Calculated band gap, mean nearest-neighbour distance and formation energy of crystals of space group R3m that contain bromine

Calculations with PBEsol, run in VASP 6.6.1, provide the band gap, mean nearest-neighbour distance and formation energy of the 7 crystals of space group R3m that contain bromine listed below. Not every crystal considered here is necessarily one that can be made, because calculations of this kind do not show this, and some exist only on paper.

| crystal | band gap (eV) | mean nearest-neighbour distance (Å) | formation energy (eV/atom) |
|---|---|---|---|
| MgZnAsBr | 0.0 | 2.48 | -0.46 |
| CaZnAsBr | 0.0 | 2.56 | -0.59 |
| MgHgSbBr | 0.0 | 2.65 | -0.33 |
| Rb2Li2AsBr | 0.2 | 2.96 | -0.68 |
| InAgBr2 | 1.7 | 2.75 | -0.47 |
| Cs2WBr3Cl3 | 0.0 | 2.70 | -1.32 |
| Ag2IBr | 0.9 | 2.70 | -0.36 |

As a rule, those crystals whose mean nearest-neighbour distance is larger also have a band gap that is larger. An exception is Rb2Li2AsBr compared with InAgBr2. Its mean nearest-neighbour distance is larger: 2.96 Å versus 2.75 Å. Its band gap is smaller: 0.2 eV versus 1.7 eV. The extremes of the mean nearest-neighbour distance in this set are Rb2Li2AsBr, at 2.96 Å, and MgZnAsBr, at 2.48 Å, the former being the largest and the latter the smallest.